**Calculated band gaps of crystals of space group I-4**

For this exercise I calculated the band gaps of 18 crystals of space group I-4 with HSE06, running the unnamed code, and collected the results in the table below. The crystal structures come from an earlier relaxation with r2SCAN. I did not calculate the mean atomic mass. It comes directly from the chemical formula.

| crystal | band gap (eV) | mean atomic mass (u) |
|---|---|---|
| AgGeBO4 | 3.62 | 36.5 |
| ZnCu2GeSe4 | 1.05 | 72.6 |
| Sr2SiGeN4 | 4.71 | 41.5 |
| TaVAl2O8 | 3.48 | 34.5 |
| YScV2O8 | 4.05 | 30.3 |
| AgSnBO4 | 2.40 | 43.1 |
| Be2SiSnP4 | 1.63 | 36.1 |
| CdCu2SiS4 | 2.53 | 49.5 |
| MgZnAlCuTe4 | 2.38 | 86.3 |
| AgSiBO4 | 4.45 | 30.1 |
| Al2CuAuS4 | 2.53 | 55.3 |
| Ca2SiGeN4 | 5.01 | 29.6 |
| LaYV2O8 | 4.41 | 38.1 |
| Al2CuAgTe4 | 2.07 | 92.0 |
| Hg2GeSnAs4 | 0.00 | 111.5 |
| BaCaW2S8 | 1.98 | 66.8 |
| Sc2TaVO8 | 4.01 | 37.5 |
| CaCdSn2P4 | 1.49 | 64.2 |

The band gap ranges from 0.00 eV for Hg2GeSnAs4 up to 5.01 eV for Ca2SiGeN4. I see a tendency for band gap and mean atomic mass to move in opposite directions, with some exceptions.

Compare CdCu2SiS4 with Be2SiSnP4: with band gap values of 2.53 eV and 1.63 eV, the band gap of CdCu2SiS4 is larger. Its mean atomic mass, however, is higher, at 49.5 u against 36.1 u. Along AgSiBO4 4.45 eV, AgGeBO4 3.62 eV, AgSnBO4 2.40 eV only one element is replaced, each time by the next one down the same group, and the band gap goes down every time. Calculations of this kind do not tell us whether all of these crystals can be made, and some of them exist only on paper.